Table of band gap, electron affinity and ionisation energy for films with (11-20) faces

Below are the band gap, electron affinity and ionisation energy of 8 films with (11-20) faces. They were calculated, not measured. The method was PBEsol+D3(BJ), and the program was VASP. The geometries come from a prior relaxation with r2SCAN.

```
crystal           crystal structure    film  band gap (eV)  electron affinity (eV)  ionisation energy (eV)
CaSb2O6(11-20)                P-31m  10.6 Å            1.9                    5.25                   7.169
ZnSe(11-20)                wurtzite   8.1 Å            2.1                    3.74                   5.863
Zn2BeSe2S(11-20)               P3m1   9.5 Å            2.3                    3.46                   5.768
Al2GaAs3(11-20)                P3m1   8.0 Å            1.1                    4.19                   5.260
Si2Ge2SnC(11-20)               P3m1   3.8 Å            0.6                    4.31                   4.939
AlBN2(11-20)                    R3m   7.1 Å            2.0                    2.87                   4.865
CaCd2P2(11-20)                P-3m1   8.6 Å            0.7                    3.65                   4.347
CaBe2As2(11-20)               P-3m1   7.7 Å            1.3                    2.78                   4.115
```

Crystals with a higher ionisation energy mostly have a larger electron affinity as well. Compare ZnSe(11-20) with Si2Ge2SnC(11-20). ZnSe(11-20) has the higher ionisation energy of the two, 5.863 eV against 4.939 eV. Its electron affinity is still smaller, 3.74 eV against 4.31 eV. This pair is an exception.

The ionisation energy is almost equal for Si2Ge2SnC(11-20) and AlBN2(11-20), at 4.939 eV and 4.865 eV. The electron affinity is not. It is 4.31 eV for Si2Ge2SnC(11-20) and 2.87 eV for AlBN2(11-20). Sorted by ionisation energy, the table starts with CaBe2As2(11-20) at 4.115 eV. It ends with CaSb2O6(11-20) at 7.169 eV.